# Shear modulus and volume per atom computed for a set of crystals that contain copper

This table gives computed shear modulus and volume per atom for 10 crystals that contain copper. The calculations used PET-OMAD-S as implemented in UPET 0.3.1.

```
crystal       structure  shear modulus (GPa)  volume per atom (Å³)
CuAg3Au2Sn6         R-3                   21                  21.9
CuIr                P-1                   52                  13.5
Cu2BiSbS4        Pmn2_1                   25                  20.6
GaCuSeS             P-4                   31                  19.8
CuAg3        Cu3Au type                   40                  15.4
Cu3TeC             Pmmm                   28                  14.8
Ti3Al6CuPt2        Imm2                   61                  14.8
ZnCuAgSnTe4        Aem2                   15                  29.7
CuIr             P4/nmm                  128                  12.9
Al6CuRu2           C2/m                   55                  13.8
```

The shear modulus spans from 15 GPa for ZnCuAgSnTe4 to 128 GPa for CuIr (P4/nmm). We observe an inverse trend between the volume per atom and the shear modulus. Exceptions may occur. Compare Ti3Al6CuPt2 with CuIr (P-1). The volume per atom is larger for Ti3Al6CuPt2 (14.8 Å³ against 13.5 Å³). The shear modulus is higher for Ti3Al6CuPt2 (61 GPa against 52 GPa). The mean shear modulus is 25 GPa over the 3 crystals that contain silver. It is 54 GPa over the remaining crystals.

These calculations do not show whether all of these crystals can be made. Some exist only on paper.